# Results for crystals of space group P-31m that contain tellurium: lattice parameter a and formation energy

Calculations with r2SCAN in the unnamed code gave the lattice parameter a and formation energy listed here for 7 crystals of space group P-31m that contain tellurium. The mean atomic mass needed no calculation beyond the formula.

<table>
<tr><th>crystal</th><th>a (Å)</th><th>formation energy (eV/atom)</th><th>mean atomic mass (u)</th></tr>
<tr><td>CaZnTe2</td><td>7.47</td><td>−0.961</td><td>90.16</td></tr>
<tr><td>Mg5ZnTe6</td><td>7.26</td><td>−0.859</td><td>79.38</td></tr>
<tr><td>MgZnTe2</td><td>7.21</td><td>−0.584</td><td>86.22</td></tr>
<tr><td>CaZn5Te6</td><td>7.15</td><td>−0.446</td><td>94.38</td></tr>
<tr><td>AuPd2Te6</td><td>7.13</td><td>−0.239</td><td>130.60</td></tr>
<tr><td>MgZn5Te6</td><td>7.10</td><td>−0.328</td><td>93.07</td></tr>
<tr><td>MgNi5Te6</td><td>7.02</td><td>−0.184</td><td>90.28</td></tr>
</table>

On the whole, the formation energy fell as the lattice parameter a rose, though not in every case. One exception was AuPd2Te6: its lattice parameter a was larger than that of MgZn5Te6 (7.13 Å against 7.10 Å), yet its formation energy was higher (−0.239 eV/atom against −0.328 eV/atom). CaZnTe2 had the largest lattice parameter a, 7.47 Å, and MgNi5Te6 the smallest, 7.02 Å.